**Computed distance to the site's neighbours and change in volume per atom for point defects in crystals that contain nitrogen**

This table holds calculated distance to the site's neighbours and change in volume per atom for 14 point defects in crystals that contain nitrogen, obtained with HSE06 in the unnamed code.

\begin{tabular}{lrrrr}
\hline
crystal & crystal structure & defect & mean distance to neighbours (Å) & change in volume (\%) \\
\hline
Ba6NO3F2 & C2/m & Cs-doped, cell of 36 atoms & 3.036 & 1.6 \\
B7P2N5 & R3m & 16.7\% Te & 2.139 & 2.3 \\
Ti2N & rutile & 25\% V & 1.984 & -4.0 \\
TaNO & P2\_1/c & P-doped, cell of 48 atoms & 2.365 & 2.3 \\
CuPN2 & I-42d & 25\% Mo & 1.909 & 6.8 \\
Mg3BN3 & P6\_3/mmc & 25\% Ge & 1.768 & 2.6 \\
GaN & wurtzite & 6.25\% Re & 2.040 & 1.0 \\
HfN & rock salt & 6.25\% Cd & 2.329 & 1.0 \\
Y4HfN5 & I4/m & B-doped, cell of 30 atoms & 2.421 & 2.2 \\
NbN & WC type & 12.5\% Zn & 2.266 & -0.4 \\
SiGe4SnN8 & I-4 & In-doped, cell of 28 atoms & 2.097 & 3.1 \\
TiN & rock salt & 12.5\% Pd & 2.262 & 3.5 \\
Ge2N2O & Cmc2\_1 & 12.5\% P & 2.242 & 3.5 \\
TaMoN & P4/nmm & 25\% As & 2.848 & 23.8 \\
\hline
\end{tabular}

The values showed no evident connection between change in volume per atom and distance to the site's neighbours. Averaged over the 3 crystals that contain oxygen, the distance to the site's neighbours was 2.548 Å, compared with 2.188 Å for the others.